The distance to the site's neighbours, substitution energy and change in volume per atom listed here for 13 point defects in crystals that contain nitrogen are calculated values. We obtained them with MACE-MPA-0 in MACE.

```
crystal    crystal structure                      defect  mean distance to neighbours (Å)  substitution energy (eV)  change in volume (%)
Zr3TiN4                Pm-3m   W-doped, cell of 32 atoms                             2.30                      2.94                   0.0
ScAl2InN4                 Pm  Ge-doped, cell of 32 atoms                             2.42                      3.93                   5.4
ZrTi2N3                P-3m1  Sn-doped, cell of 24 atoms                             2.24                      5.85                   0.8
Al2In2PN3                 Cm   C-doped, cell of 32 atoms                             1.98                      2.31                   0.3
Sc2GaN3               I4/mmm  Zn-doped, cell of 30 atoms                             2.34                      0.41                   1.4
YSc2InN4               I-4m2  Pb-doped, cell of 32 atoms                             2.44                      6.40                   2.3
HfWN2                  P-6m2  Pb-doped, cell of 36 atoms                             2.47                      3.78                   1.8
SrN6                    Fddd   O-doped, cell of 42 atoms                             1.35                     −1.07                  −0.6
Zr2HfTiN4                R3m   C-doped, cell of 32 atoms                             2.20                      1.42                   0.2
Ti3NbCN3                 R3m  Mo-doped, cell of 32 atoms                             2.17                      2.94                   0.3
Nb4N3                 I4/mmm  Ta-doped, cell of 35 atoms                             2.15                     −0.06                   0.0
Ta4N5                   I4/m  As-doped, cell of 36 atoms                             2.45                      2.65                   2.7
GaInSbN                  R3m  Si-doped, cell of 28 atoms                             1.74                     −0.19                  −0.4
```

Across the table, a larger change in volume per atom tends to go with a higher substitution energy. Compare Zn-doped Sc2GaN3 with W-doped Zr3TiN4. Although Zn-doped Sc2GaN3 has the larger change in volume per atom (1.4 %, against 0.0 %), its substitution energy of 0.41 eV is lower than the 2.94 eV of W-doped Zr3TiN4.